Values of c-axis phonon-limited resistivity at 300 K, basal-plane Drude plasma energy, density and product of resistivity and mean free path in crystals of four elements

This table covers 15 crystals of four elements. Their c-axis phonon-limited resistivity at 300 K, basal-plane Drude plasma energy, density and product of resistivity and mean free path were obtained from calculations with r2SCAN in the unnamed plane-wave code.

| crystal | structure | c-axis phonon-limited resistivity at 300 K (μΩ cm) | basal-plane Drude plasma energy (eV) | density (g/cm³) | resistivity × mean free path (×10⁻¹⁶ Ω m²) |
|---|---|---|---|---|---|
| HfTiCN | P4/mmm | 16.32 | 6.0 | 9.54 | 10.3 |
| SrMg2AlIn | I4mm | 16.54 | 4.8 | 3.44 | 15.0 |
| HfTaVN3 | P-6 | 42.85 | 2.9 | 11.41 | 19.9 |
| ZrNbCN | R3m | 45.34 | 6.9 | 7.43 | 9.4 |
| HfTaV2Ge2 | P4mm | 53.09 | 3.8 | 10.67 | 19.9 |
| Ta2Nb2CN | P3m1 | 16.35 | 5.0 | 11.57 | 11.3 |
| In2Cu2SnSb | P-4m2 | 11.06 | 6.5 | 7.58 | 12.6 |
| Al3CoNiRu | P3m1 | 7.99 | 4.2 | 6.85 | 15.1 |
| Al3NiCuRu | P3m1 | 17.33 | 5.4 | 6.65 | 9.6 |
| WMoSiC | P3m1 | 15.00 | 3.4 | 10.61 | 16.3 |
| AlWMoC | P3m1 | 90.60 | 4.8 | 10.12 | 11.3 |
| ZrHfCN | P4/mmm | 12.37 | 6.2 | 9.98 | 11.5 |
| HfTaCN | R3m | 35.74 | 7.6 | 14.00 | 9.1 |
| Al3NiCuPt | P4mm | 16.60 | 6.9 | 8.46 | 10.8 |
| NbVCO | P3m1 | 54.62 | 3.6 | 7.10 | 18.0 |

In most pairs of crystals, the one whose basal-plane Drude plasma energy is higher has the smaller product of resistivity and mean free path. Take In2Cu2SnSb and Al3NiCuRu. The basal-plane Drude plasma energy of In2Cu2SnSb is higher, 6.5 eV against 5.4 eV, but its product of resistivity and mean free path, 12.6 ×10⁻¹⁶ Ω m², is larger than that of Al3NiCuRu, 9.6 ×10⁻¹⁶ Ω m². A mean product of resistivity and mean free path of 19.3 ×10⁻¹⁶ Ω m² applies to the 3 crystals that contain vanadium, while the rest average 11.9 ×10⁻¹⁶ Ω m².